**Calculated values of band gaps across crystals that contain sulfur**

For 13 crystals that contain sulfur, we calculated the band gaps with PBEsol+D3, using PySCF 2.15.1, and the results are collected in the table below. Before these calculations, the structures had been relaxed with PBE+D3(BJ). The mean atomic mass listed here is fixed by the formula and is therefore not an outcome of the calculations.

| crystal | band gap (eV) | mean atomic mass (u) |
|---|---|---|
| Al2SeS (R3m) | 1.117 | 41 |
| Al4Se3S (P3m1) | 1.082 | 47 |
| Ge4SeS7 (P3m1) | 0.000 | 49 |
| SnS2 (P6_3mc) | 0.906 | 61 |
| GeSn3SeS7 (P3m1) | 0.145 | 61 |
| GeSeS (P3m1) | 0.000 | 61 |
| Sn4SeS7 (P3m1) | 0.685 | 65 |
| Ga4Se3S (P3m1) | 0.717 | 68 |
| Ga4TeSeS2 (P3m1) | 0.000 | 69 |
| Sn2SeS3 (Cm) | 0.835 | 69 |
| Sn2SeS3 (P2_1/m) | 0.722 | 69 |
| Sn2SeS3 (P3m1) | 0.530 | 69 |
| Sb2S2IBr (Pmn2_1) | 1.615 | 86 |

With an almost equal mean atomic mass, 68 u for Ga4Se3S and 69 u for Ga4TeSeS2, the two crystals still differ clearly in their band gap: 0.717 eV against 0.000 eV. No clear connection between the mean atomic mass and the band gap emerges from these values. Averaged over the 3 crystals that contain germanium, the band gap is 0.048 eV, compared with 0.821 eV for the remaining ones.